For 18 crystals that contain selenium, we calculated the formation energy, volume per atom and density with PBEsol, using VASP 6.6.1, and the results are collected in the table below. Unlike the other columns, the mean atomic mass comes from the formula rather than from the calculations.

```
crystal             formation energy (eV/atom)  volume per atom (Å³)  density (g/cm³)  mean atomic mass (u)
Pb4TeSe3 (Cmmm)                        −0.4869                29.646            8.355                149.16
SnPb2Te2Se (Cm)                        −0.3837                30.940            7.758                144.55
Hg5Se2S3 (R3m)                         −0.1764                26.888            7.763                125.71
Pb4SeS3 (R-3m)                         −0.5479                26.330            7.915                125.49
Pb5SeS4 (C2/m)                         −0.5471                26.215            7.875                124.32
ZrPtPb3Se7 (I4mm)                      −0.4081                26.840            7.531                121.73
ScTaPb2Se6 (Fm-3m)                     −0.5606                25.892            7.145                111.41
MnBiSe2I (C2/m)                        −0.4219                26.378            6.909                109.75
Cs2Se3 (Cmc2_1)                        −0.8382                35.978            4.641                100.55
Pd4TeSe7 (P3m1)                        −0.3363                19.824            7.721                 92.17
Y3AsSe3 (R3m)                          −1.0615                23.142            5.930                 82.65
Ag2PSe (R-3m)                           0.1767                18.314            7.382                 81.42
Cu3AsSe3 (R3c)                         −0.0671                18.584            6.414                 71.78
ZnBeTeSe (I-4m2)                       −0.4960                22.235            5.246                 70.24
ZrSeS (C2)                             −1.4531                23.872            4.690                 67.42
Pd2SeS3 (Pc)                           −0.3121                19.220            5.587                 64.67
Ge2SeS (Pmm2)                          −0.2477                20.698            5.140                 64.07
Mg3Zn3Se4O2 (R32)                      −0.9359                19.407            4.399                 51.41
```

The largest volume per atom in the table belongs to Cs2Se3 (35.978 Å³), and the smallest belongs to Ag2PSe (18.314 Å³). The volume per atom and the mean atomic mass largely move together, so a larger volume per atom mostly comes with a higher mean atomic mass.

An exception is Cs2Se3: its volume per atom is larger than that of Pb4SeS3 (35.978 Å³ against 26.330 Å³), yet its mean atomic mass is lower (100.55 u against 125.49 u). For the 6 crystals that contain lead, the mean volume per atom comes to 27.644 Å³, against 22.878 Å³ for all others.